Table of density, lattice parameter a and formation energy for crystals of space group P6/mmm that contain silicon

The table below lists the density, lattice parameter a and formation energy of 9 crystals of space group P6/mmm that contain silicon, calculated with PBE in GPAW.

| crystal | density (g/cm³) | a (Å) | formation energy (eV/atom) |
|---|---|---|---|
| LaIr3Si2 | 12.5 | 5.6553 | -0.90 |
| LaZn3Si2 | 5.9 | 5.6468 | -0.18 |
| BaZrIr6Si4 | 12.3 | 5.5946 | -0.60 |
| CaZrPd6Si4 | 7.3 | 5.5252 | -0.59 |
| HfFe6Si6 | 7.0 | 4.8935 | -0.47 |
| TaFe6Si6 | 7.2 | 4.8543 | -0.40 |
| FeSi | 5.3 | 4.8486 | -0.30 |
| BaSi2 | 4.2 | 4.1890 | -0.33 |
| LaSi2 | 5.0 | 4.1524 | -0.64 |

The lattice parameter a ranges from 4.1524 Å for LaSi2 to 5.6553 Å for LaIr3Si2. Crystals with a larger lattice parameter a tend to have a higher density as well. One exception is LaZn3Si2, whose lattice parameter a of 5.6468 Å is larger than the 5.5252 Å of CaZrPd6Si4, whilst its density, 5.9 g/cm³, is lower than 7.3 g/cm³. Compare LaIr3Si2 and LaZn3Si2. Their lattice parameter a is almost equal, at 5.6553 Å and 5.6468 Å, while the density is 12.5 g/cm³ for LaIr3Si2 and 5.9 g/cm³ for LaZn3Si2.